### Calculated Poisson's ratio and longitudinal speed of sound for crystals of space group C2/c

We calculated Poisson's ratio and longitudinal speed of sound for 17 crystals of space group C2/c with SevenNet-0, running SevenNet. The values follow.

<table>
<tr><th>crystal</th><th>Poisson's ratio</th><th>longitudinal speed of sound (km/s)</th></tr>
<tr><td>Pd4B3</td><td>0.4044</td><td>4.8</td></tr>
<tr><td>LaScHf2O7</td><td>0.3873</td><td>4.8</td></tr>
<tr><td>CsLuC2O6</td><td>0.3399</td><td>3.6</td></tr>
<tr><td>Fe4B3</td><td>0.3383</td><td>7.4</td></tr>
<tr><td>Co4B3</td><td>0.3380</td><td>7.3</td></tr>
<tr><td>BaCuAgO2</td><td>0.3340</td><td>3.8</td></tr>
<tr><td>YNbO4</td><td>0.3276</td><td>6.1</td></tr>
<tr><td>LuScSi2O7</td><td>0.3140</td><td>7.1</td></tr>
<tr><td>CeSnO4</td><td>0.3090</td><td>5.7</td></tr>
<tr><td>CdSi2SnO6</td><td>0.3051</td><td>5.2</td></tr>
<tr><td>MgTiO3</td><td>0.2975</td><td>7.1</td></tr>
<tr><td>ZnCdSi2O6</td><td>0.2858</td><td>5.4</td></tr>
<tr><td>Na3I2Cl</td><td>0.2815</td><td>2.9</td></tr>
<tr><td>SrZnSi2O6</td><td>0.2776</td><td>6.3</td></tr>
<tr><td>Li6Hf2Se7</td><td>0.2699</td><td>3.6</td></tr>
<tr><td>Li6Hf2S7</td><td>0.2683</td><td>4.6</td></tr>
<tr><td>FeTeO4F</td><td>0.2591</td><td>4.3</td></tr>
</table>

No clear link between longitudinal speed of sound and Poisson's ratio appears here. The longitudinal speed of sound is highest for Fe4B3 and lowest for Na3I2Cl. The 3 crystals that contain boron have a mean longitudinal speed of sound of 6.5 km/s, the others one of 5.0 km/s.